The table gives calculated formation energy and band gap for 12 crystals of space group Cm that contain phosphorus. The calculations were done in Quantum ESPRESSO at the PBEsol level.

| crystal | formation energy (eV/atom) | band gap (eV) |
|---|---|---|
| TaNb3As4P4 | -0.67 | 0.00 |
| Ga4P3N | -0.19 | 0.00 |
| In5BP3N3 | 0.18 | 0.00 |
| TaNbP2 | -1.07 | 0.00 |
| AlGaPN | -0.56 | 0.00 |
| Ga3In3As2P4 | -0.25 | 0.32 |
| Al4Sb3P | -0.18 | 0.40 |
| Al2Ga3InAs5P | -0.34 | 0.62 |
| Al7InSb4As2P2 | -0.25 | 0.64 |
| GaIn2P3 | -0.25 | 0.74 |
| AlGa3In2AsP5 | -0.33 | 0.98 |
| Al3AsP2 | -0.52 | 1.61 |

Looking at the formation energy, the two ends are In5BP3N3 (0.18 eV/atom) and TaNbP2 (-1.07 eV/atom). We looked for a link between the formation energy and the band gap, but in this table there is no clear one. We split the table into the 6 crystals that contain indium and the others. The mean formation energy is -0.21 eV/atom for the first group and -0.53 eV/atom for the second.